### Crystals of space group P4/mmm that contain oxygen: minimum direct gaps

Calculations with optB88-vdW in VASP gave the minimum direct gaps of the 15 crystals of space group P4/mmm that contain oxygen listed here. The crystal structures had been relaxed with PBE before these calculations. The mean atomic mass followed from the formula and was not part of the calculated results.

| crystal | mean atomic mass (u) | minimum direct gap (eV) |
|---|---|---|
| TiPbSO2 | 63.83 | 0.309 |
| KZr2BiO6 | 52.65 | 2.555 |
| Sr2TiSnO6 | 43.78 | 2.261 |
| CaZr2PbO6 | 52.57 | 2.869 |
| BaCaZr2O6 | 45.59 | 3.589 |
| Sr2ZrSnO6 | 48.12 | 2.816 |
| SrCaZr2O6 | 40.61 | 3.688 |
| KTi2AlO6 | 25.78 | 1.245 |
| Ti2SnPb3O9 | 65.34 | 1.810 |
| Ca2TiSnO6 | 34.27 | 2.398 |
| Ba2TiSnO6 | 53.72 | 1.980 |
| KTi2BiO6 | 43.98 | 2.136 |
| Ba2ZrTiO6 | 50.97 | 2.303 |
| Sr2HfSnO6 | 56.84 | 2.858 |
| Ba3Ti2SnO9 | 51.36 | 1.962 |

The calculated minimum direct gap was largest for SrCaZr2O6 (3.688 eV) and smallest for TiPbSO2 (0.309 eV). Comparing minimum direct gap with mean atomic mass for these crystals gave no clear tendency in either direction. For Sr2TiSnO6 2.261 eV, Sr2ZrSnO6 2.816 eV, Sr2HfSnO6 2.858 eV, in which one element moved down its group, the minimum direct gap went up at every step.